The table lists the electron affinity, minimum direct gap and ionisation energy of 16 films with (11-20) faces, calculated with PBE in VASP.

```
crystal             crystal structure             film  electron affinity (eV)  minimum direct gap (eV)  ionisation energy (eV)
Mg3SeO2(11-20)                  P-3m1            5.0 Å                     4.1                    0.183                   4.326
Si3GeSnC3(11-20)                 P3m1            8.5 Å                     4.2                    0.214                   4.431
SiGe(11-20)                     P-3m1  9.9 Å, H-capped                     3.5                    1.277                   4.592
Al2CS(11-20)                      R3m            6.9 Å                     3.7                    1.161                   4.827
Si6GeC(11-20)                    P3m1            7.4 Å                     4.4                    0.620                   4.952
GaInTe2(11-20)                   R-3m            8.6 Å                     4.8                    0.382                   4.986
In2CO(11-20)                     P3m1            3.7 Å                     4.8                    0.833                   5.136
Al2BAs3(11-20)                   P3m1            7.7 Å                     4.3                    0.940                   5.165
ZnCd2Hg2Te5(11-20)                R3m            9.3 Å                     4.2                    1.018                   5.169
Ga2In2AsP3(11-20)                 R3m            8.2 Å                     3.9                    1.315                   5.196
BeTe(11-20)                  wurtzite           16.0 Å                     3.0                    2.237                   5.223
CsRbF2(11-20)                    R-3m            4.2 Å                     1.0                    4.431                   5.391
LiGaSe2(11-20)                    R3m           16.2 Å                     4.8                    0.688                   5.481
Mg2SeS(11-20)                     R3m            8.3 Å                     3.3                    2.955                   6.250
BN(11-20)                    wurtzite            7.6 Å                     2.7                    4.229                   6.621
Al2O3(11-20)                      R-3            4.8 Å                     3.5                    3.459                   6.896
```

- On the whole, the electron affinity fell as the minimum direct gap rose, though not in every case.
- A counterexample was In2CO(11-20) compared with Mg3SeO2(11-20). Its minimum direct gap of 0.833 eV exceeded the 0.183 eV of Mg3SeO2(11-20), but its electron affinity of 4.8 eV was larger than the 4.1 eV of Mg3SeO2(11-20).
- LiGaSe2(11-20) and Si3GeSnC3(11-20) likewise departed from the tendency. With 0.688 eV, LiGaSe2(11-20) had a larger minimum direct gap than Si3GeSnC3(11-20), which had 0.214 eV, but the electron affinity of LiGaSe2(11-20) (4.8 eV) was larger than that of Si3GeSnC3(11-20) (4.2 eV).
- Taken as a group, the 3 crystals that contain indium averaged 4.5 eV in electron affinity, the remaining ones 3.6 eV.